For 8 crystals with the cubic Laves structure we computed the mean nearest-neighbour distances with vdW-DF-C09 in SIESTA, and the results are collected in the table. Unlike the other columns, the mean atomic mass needs no calculation. It follows from the formula.

| crystal | mean atomic mass (u) | mean nearest-neighbour distance (Å) |
|---|---|---|
| HfNi2 | 98.6 | 2.5490 |
| HfCd2 | 134.4 | 2.9387 |
| CaPd2 | 84.3 | 2.8377 |
| CaNi2 | 52.5 | 2.6396 |
| ZrMo2 | 94.4 | 2.8214 |
| CaAl2 | 31.3 | 2.9742 |
| HfZn2 | 103.1 | 2.7036 |
| LaAg2 | 118.2 | 3.0354 |

Taken side by side, the mean atomic mass and the mean nearest-neighbour distance of these crystals scatter without a clear pattern. LaAg2 has the largest mean nearest-neighbour distance in the table, at 3.0354 Å, and HfNi2 has the smallest mean nearest-neighbour distance, at 2.5490 Å.